**Calculated values of mean nearest-neighbour distance, density and maximum atomic spin moment for crystals of space group P3m1 that contain sulfur**

The following table holds the mean nearest-neighbour distance, density and maximum atomic spin moment of 10 crystals of space group P3m1 that contain sulfur. Each value was obtained from a rev-vdW-DF2 calculation in VASP 6.6.1. Such calculations cannot establish that all of these crystals can be made. Some of them have only been described on paper.

\begin{tabular}{lrrr}
\hline
crystal & mean nearest-neighbour distance (Å) & density (g/cm³) & max. spin moment of an atom (μB) \\
\hline
ZrTiVS6 & 2.4544 & 3.6 & 1.1 \\
Zr2HfVS8 & 2.5147 & 4.4 & 1.1 \\
ZrHfVS6 & 2.4963 & 4.6 & 1.1 \\
VSnSe2S2 & 2.5299 & 5.0 & 1.2 \\
VCrSe2S2 & 2.3644 & 5.1 & 0.6 \\
PtReSnS6 & 2.4617 & 6.5 & 0.8 \\
VWSe2S2 & 2.4300 & 6.8 & 0.7 \\
PdReSe2S2 & 2.4426 & 7.2 & 0.7 \\
VW3Se3S5 & 2.4433 & 7.4 & 0.7 \\
Re2SeS3 & 2.4237 & 8.4 & 0.2 \\
\hline
\end{tabular}

At 2.5299 Å, the mean nearest-neighbour distance of VSnSe2S2 is the largest in the table. At the other end stands VCrSe2S2, with 2.3644 Å. Crystals with a larger mean nearest-neighbour distance tend to have a larger maximum atomic spin moment as well. The tendency does not hold for PtReSnS6 and ZrTiVS6. Although the mean nearest-neighbour distance is larger for PtReSnS6, at 2.4617 Å compared with 2.4544 Å, its maximum atomic spin moment of 0.8 μB is smaller than the 1.1 μB of ZrTiVS6. VWSe2S2 and Re2SeS3 match closely in mean nearest-neighbour distance, at 2.4300 Å and 2.4237 Å respectively. Their maximum atomic spin moments, 0.7 μB and 0.2 μB, do not.